### Crystals of three elements, calculated mean nearest-neighbour distances

Listed are 18 crystals of three elements with their mean nearest-neighbour distances, as calculated with PBE in CP2K. The mean atomic mass is derived from the formula rather than computed.

| crystal | mean nearest-neighbour distance (Å) | mean atomic mass (u) |
|---|---|---|
| TaNb2Bi3 (Cm) | 2.8986 | 165.62 |
| Lu2InPd2 (P4/mbm) | 2.8603 | 135.52 |
| Si3Sn2Pb3 (P3m1) | 2.7036 | 117.91 |
| HfAlCu2 (P4mm) | 2.6189 | 83.14 |
| Bi2TeC (Cm) | 2.5956 | 139.39 |
| SrNi2As2 (I4/mmm) | 2.5709 | 70.97 |
| Al3Sb2P (P3m1) | 2.5386 | 59.24 |
| ZnCr2Se4 (spinel) | 2.5106 | 69.32 |
| MnCdS2 (P3m1) | 2.4621 | 57.87 |
| NiPtGe2 (Pmn2_1) | 2.4602 | 99.76 |
| Si10GeSn (Cm) | 2.3927 | 39.35 |
| Zn3SeS2 (I-4m2) | 2.3891 | 56.54 |
| CoNi3Si8 (P4/mmm) | 2.3288 | 38.31 |
| Zr2RuN3 (P-3m1) | 2.2197 | 54.26 |
| Hf5SiN8 (R-3m) | 2.0436 | 73.76 |
| Ge3Sn3N8 (Imm2) | 2.0343 | 49.01 |
| MoSiN2 (P3m1) | 1.8253 | 38.01 |
| Si3Sn2O10 (Imm2) | 1.6948 | 32.11 |

Where the mean nearest-neighbour distance is larger, the mean atomic mass is mostly higher as well. The trend does not hold for MnCdS2 and Hf5SiN8. With 2.4621 Å against 2.0436 Å, the mean nearest-neighbour distance of MnCdS2 is larger, while its mean atomic mass, 57.87 u against 73.76 u, is lower. For Bi2TeC and SrNi2As2, the mean nearest-neighbour distance is nearly equal (2.5956 Å, 2.5709 Å), whereas the mean atomic mass is clearly not (139.39 u, 70.97 u). The mean nearest-neighbour distance ranges from 1.6948 Å for Si3Sn2O10 to 2.8986 Å for TaNb2Bi3.